The table below lists the Young's modulus, Poisson's ratio, Debye temperature and elastic constant C11 of 14 crystals of space group R-3m that contain sulfur, which I calculated with PET-OMat-S in UPET.

```
crystal     Young's modulus (GPa)  Poisson's ratio  elastic Debye temperature (K)  C11 (GPa)
LiGaS2                        109           0.1936                         464.66     132.23
Ge4SnSe3S2                     78           0.2613                         284.24      91.87
KAsS2                          71           0.2425                         347.72      91.67
Hg2SeS                         56           0.3435                         176.18      86.29
Sn2SeS                         59           0.3044                         227.67      81.30
Ge8Te4SeS3                     70           0.2341                         260.00      80.39
Pb2SeS                         62           0.2838                         193.70      79.46
Sn8Te4SeS3                     55           0.2975                         206.64      74.85
ZrSn3S8                        57           0.2395                         272.81      73.69
CdPb3Se2S2                     46           0.3536                         168.93      68.66
Pb8Te4SeS3                     55           0.2761                         175.05      68.06
Pb2TeS                         53           0.2797                         173.87      67.33
VSn3S8                         58           0.2409                         281.77      66.10
MoSn3S8                        54           0.2268                         264.74      57.86
```

Of all the crystals in the table, CdPb3Se2S2 came out with the highest Poisson's ratio, 0.3536, while LiGaS2 came out with the lowest Poisson's ratio, 0.1936. There was a general tendency for a higher Debye temperature to go with a lower Poisson's ratio. One exception was Ge4SnSe3S2: its Debye temperature was higher than that of Ge8Te4SeS3 (284.24 K against 260.00 K), yet its Poisson's ratio was higher (0.2613 against 0.2341). Down one group, the Poisson's ratio did not move consistently in one direction, as the series Ge8Te4SeS3 0.2341, Sn8Te4SeS3 0.2975, Pb8Te4SeS3 0.2761 showed.